Computed Debye temperature and volume per atom for a set of crystals that contain nickel

We collect here the Debye temperature and volume per atom of 13 crystals that contain nickel. Each value was computed with MACE-MPA-0 using MACE.

| crystal | elastic Debye temperature (K) | volume per atom (Å³) |
|---|---|---|
| NiAu3 (Cu3Au type) | 191 | 16.3 |
| Ni3Au2Sb2 (Cm) | 210 | 17.2 |
| LiZr2InNi (Cmmm) | 268 | 18.7 |
| V5Ni4Pt4Ge3 (Pm) | 279 | 13.6 |
| Al3NiCuPt (P3m1) | 289 | 13.2 |
| Ni5Sn (R32) | 374 | 12.3 |
| Ni3Ir (Pmm2) | 409 | 12.0 |
| Co2NiRu (P3m1) | 475 | 11.8 |
| CrNi6Mo (Pmm2) | 477 | 11.6 |
| NiRuSi2 (P2_1) | 493 | 12.2 |
| MnFeNi6 (P4/mmm) | 506 | 11.3 |
| Co4NiSi10 (R-3m) | 533 | 13.0 |
| TiCo2Ni (P4/mmm) | 555 | 11.8 |

Of the crystals listed, TiCo2Ni has the highest Debye temperature, at 555 K. The lowest Debye temperature belongs to NiAu3, at 191 K. Crystals with a larger volume per atom tend to have a lower Debye temperature. One exception concerns Co4NiSi10 and Co2NiRu. Of the two, Co4NiSi10 has the larger volume per atom, at 13.0 Å³ compared with 11.8 Å³. Its Debye temperature of 533 K is nevertheless higher than the 475 K found for Co2NiRu. LiZr2InNi likewise breaks the pattern relative to NiAu3. It has the larger volume per atom of the two, 18.7 Å³ compared with 16.3 Å³. Its Debye temperature is nonetheless higher, 268 K compared with 191 K. The volume per atom is almost identical for Al3NiCuPt (13.2 Å³) and Co4NiSi10 (13.0 Å³). The Debye temperature, by contrast, is 289 K for Al3NiCuPt and 533 K for Co4NiSi10.